**Table of volume per atom, minimum optical phonon frequency, elastic constant C33 and density for crystals of space group R-3m that contain copper**

The volume per atom, minimum optical phonon frequency, elastic constant C33 and density of 9 crystals of space group R-3m that contain copper were obtained from PET-OMAD-S calculations run in UPET 0.3.1, and the results are tabulated here.

\begin{tabular}{lrrrr}
\hline
crystal & volume per atom (Å³) & min. optical phonon at Γ (cm⁻¹) & C33 (GPa) & density (g/cm³) \\
\hline
NiCu & 10.755 & 134 & 334.0 & 9.4 \\
TiCu & 13.775 & 110 & 221.8 & 6.7 \\
Al3Cu & 14.692 & 103 & 136.9 & 4.1 \\
K3Cu3P2 & 22.424 & 74 & 53.9 & 3.4 \\
Cu5Pt3 & 12.942 & 67 & 302.7 & 14.5 \\
Al2Cu5Pt & 12.466 & 60 & 288.7 & 9.4 \\
K3Cu3As2 & 23.659 & 56 & 53.8 & 4.0 \\
Ca4Cu2PbBi & 25.336 & 47 & 60.4 & 5.8 \\
K3Cu3Sb2 & 27.006 & -48 & 41.4 & 4.2 \\
\hline
\end{tabular}

Crystals with a larger volume per atom mostly had a lower minimum optical phonon frequency. One counterexample was Al3Cu, whose volume per atom of 14.692 Å³ was larger than that of Al2Cu5Pt, at 12.466 Å³. Its minimum optical phonon frequency, 103 cm⁻¹, was nevertheless higher than the 60 cm⁻¹ found for Al2Cu5Pt.

No crystal in the table had a minimum optical phonon frequency above that of NiCu, which was 134 cm⁻¹, or below that of K3Cu3Sb2, which was -48 cm⁻¹. Of the crystals in the table, 3 contain potassium. Their minimum optical phonon frequency averaged 27 cm⁻¹, whereas the others averaged 87 cm⁻¹. The series K3Cu3P2 74 cm⁻¹, K3Cu3As2 56 cm⁻¹, K3Cu3Sb2 -48 cm⁻¹ differed in one element only, taken from successive rows of one group. Each step down gave a lower minimum optical phonon frequency.

The phonon frequencies below included negative values. By convention these represented imaginary frequencies, and they marked the structure as not stable in this form.